Listed are 14 sheets that contain tellurium with their layer spacing, mean nearest-neighbour distance and energy above the bulk, each calculated with PET-OMat-S+D3(BJ) in UPET.

```
crystal,form,layer spacing (Å),mean nearest-neighbour distance (Å),energy above the bulk (J/m²)
Re3Te2Se2Br,2 layers,8.802,2.573,0.4
AlGaIn2Te2Se2,2 layers,8.378,2.584,0.3
WTeSe,4 layers,6.631,2.605,0.6
GaInTeSe,4 layers,8.224,2.644,0.3
GeSbTe3,2 layers,7.056,2.673,0.4
In2Sb2Te3S3,2 layers,9.487,2.717,0.4
In2TeSe,2 layers,8.560,2.729,0.3
Sb4Te3S3,2 layers,9.705,2.792,0.4
BiSb3Te3S3,2 layers,9.680,2.851,0.4
Bi2TeSeS,3 layers,9.681,2.941,0.4
Bi2TeSe2,2 layers,9.783,2.944,0.3
ThTe2I2,2 layers,7.157,2.989,0.3
Bi3SbTe5Se,2 layers,10.087,3.008,0.4
BiSbTe3,3 layers,10.118,3.056,0.4
```

At the extremes of layer spacing stand BiSbTe3 with 10.118 Å and WTeSe with 6.631 Å. Where the layer spacing is larger, the mean nearest-neighbour distance is mostly larger too. The tendency does not hold for In2Sb2Te3S3 and ThTe2I2: the layer spacing of In2Sb2Te3S3 is larger (9.487 Å against 7.157 Å), but its mean nearest-neighbour distance, 2.717 Å, is smaller than that of ThTe2I2, 2.989 Å.